This entry collects calculated values of the bulk modulus, volume per atom, shear modulus and elastic constant C11 for 11 crystals that contain niobium. All calculations were carried out in UPET at the PET-MAD-S 1.6 level.

| crystal | structure | bulk modulus (GPa) | volume per atom (Å³) | shear modulus (GPa) | C11 (GPa) |
|---|---|---|---|---|---|
| Nb4As3C | P3m1 | 176.7 | 15.975 | 103.83 | 272 |
| Nb4C3N | Pm-3m | 243.6 | 11.285 | 114.97 | 528 |
| TaNb6C7 | R-3m | 224.7 | 11.335 | 117.98 | 375 |
| Ti2NbN3 | I4/mmm | 267.0 | 9.976 | 121.19 | 428 |
| ZrNb2CN2 | I4/mmm | 239.6 | 11.490 | 128.25 | 378 |
| HfNbN2 | P6_3/mmc | 249.8 | 11.181 | 130.02 | 391 |
| Hf2Nb2CN3 | R-3m | 238.9 | 11.460 | 132.07 | 402 |
| TaNb3WC5 | R3m | 267.0 | 11.086 | 133.52 | 436 |
| Hf2NbMo2C5 | I4/mmm | 255.8 | 11.289 | 135.03 | 428 |
| Nb3Al3C5 | P6_3/mmc | 208.3 | 11.318 | 135.16 | 403 |
| NbN | I4_1md | 297.8 | 10.914 | 213.35 | 644 |

With 15.975 Å³, Nb4As3C shows the largest volume per atom of the set, while Ti2NbN3, with 9.976 Å³, shows the smallest. In general, a larger volume per atom goes together with a lower bulk modulus in this set, although the relation is not strict. ZrNb2CN2 and Nb3Al3C5 illustrate that the relation is not strict: ZrNb2CN2 has the larger volume per atom of the two (11.490 Å³ against 11.318 Å³), yet the higher bulk modulus (239.6 GPa against 208.3 GPa).